### Density, lattice parameter b and volume per atom of crystals of space group Pm that contain silicon

The density, lattice parameter b and volume per atom given below for 10 crystals of space group Pm that contain silicon come from calculations with MS2 in VASP. The mean atomic mass needs no calculation, as it follows from the formula alone.

```
crystal      density (g/cm³)  b (Å)  mean atomic mass (u)  volume per atom (Å³)
Si3Ge5                   4.3   3.95                  55.9                21.771
Zr4CoNi3Si4              6.7   3.78                  59.4                14.644
Ta4CoNi3Si4             11.4   3.65                  89.3                13.053
Ti4CoNi3Si4              5.8   3.63                  44.9                12.816
Pd2Pt2Si3Ge             10.5   3.57                  95.0                15.030
Ni2Pt2Si3Ge             10.1   3.48                  83.1                13.615
SiSn5N8                  5.7   3.33                  52.4                15.143
Si4GeSn2C5               5.1   3.17                  40.2                13.139
Si3Sn3N8                 5.0   3.13                  39.5                13.116
Si5SnN8                  3.9   2.98                  26.5                11.240
```

There is a general tendency for the mean atomic mass to be higher where the lattice parameter b is larger. Si3Ge5 and Pd2Pt2Si3Ge go against this tendency: with a lattice parameter b of 3.95 Å, Si3Ge5 exceeds Pd2Pt2Si3Ge (3.57 Å) in this respect, yet its mean atomic mass, 55.9 u, is lower than that of Pd2Pt2Si3Ge, 95.0 u. The 4 crystals that contain tin have a mean lattice parameter b of 3.15 Å, compared with 3.68 Å for the others. Some of these crystals exist only on paper, and calculations like these do not show which of them can be made.